## Crystals of space group Fmm2: band gap and volume per atom

For this exercise I calculated the band gap and volume per atom of 10 crystals of space group Fmm2 with LDA, running CP2K, and collected the results in the table below. The formula alone fixes the mean atomic mass, so this column does not depend on the calculations.

| crystal | band gap (eV) | mean atomic mass (u) | volume per atom (Å³) |
|---|---|---|---|
| Cs2In2Br3Cl3 | 0.5 | 84.15 | 32.72 |
| GaCd2AgSe2S2 | 0.5 | 78.06 | 23.93 |
| AlB2Sb3 | 0.0 | 68.98 | 23.86 |
| Al3GaAs2P2 | 1.2 | 45.31 | 21.08 |
| AlGa3As2P2 | 1.3 | 55.99 | 20.98 |
| AlB2As3 | 0.0 | 45.56 | 20.41 |
| ZrSi3O8 | 5.0 | 25.29 | 20.13 |
| Ti2AlNiCu12 | 0.0 | 59.00 | 11.67 |
| AlB2N3 | 2.3 | 15.10 | 10.50 |
| B8PN7 | 2.0 | 13.47 | 9.56 |

I see a tendency for volume per atom and mean atomic mass to go up together, with some exceptions. Among the exceptions I count Al3GaAs2P2 and Ti2AlNiCu12. Here the crystal with the larger volume per atom, Al3GaAs2P2 (21.08 Å³ against 11.67 Å³), has the lower mean atomic mass (45.31 u against 59.00 u).